Summary of net spin moments per atom for crystals that contain manganese

The following table gives the net spin moments per atom of 13 crystals that contain manganese, as calculated in VASP 6.6.1 with r2SCAN. Before these calculations, the structures were relaxed with PBE. No calculation was needed for the mean atomic mass, since it follows from the formula.

| crystal | net moment per atom (μB) | mean atomic mass (u) |
|---|---|---|
| Mn2Ni3Au3 (P-4m2) | 1.24 | 110 |
| BaMnGe (P4/nmm) | 0.00 | 88 |
| MnSe (R-3m) | 0.00 | 67 |
| Mn3SnN (R-3m) | 0.00 | 60 |
| Mn2AlGa2 (Cmmm) | 1.27 | 55 |
| Mn2BiSbO6 (R3) | 0.80 | 54 |
| LuMnCoO4 (R3m) | 1.00 | 50 |
| MnCu2SnO4 (I-42m) | 0.59 | 46 |
| TiMn2SnO6 (R3) | 0.00 | 37 |
| Ti2MnCdO6 (R-3) | 0.50 | 36 |
| MnGeO3 (R3c) | 0.00 | 35 |
| Li2MnMo3O8 (P6_3mc) | 0.36 | 35 |
| TiMnO4 (Cmmm) | 0.50 | 28 |

The net spin moment per atom does not follow the mean atomic mass in any clear way across this set.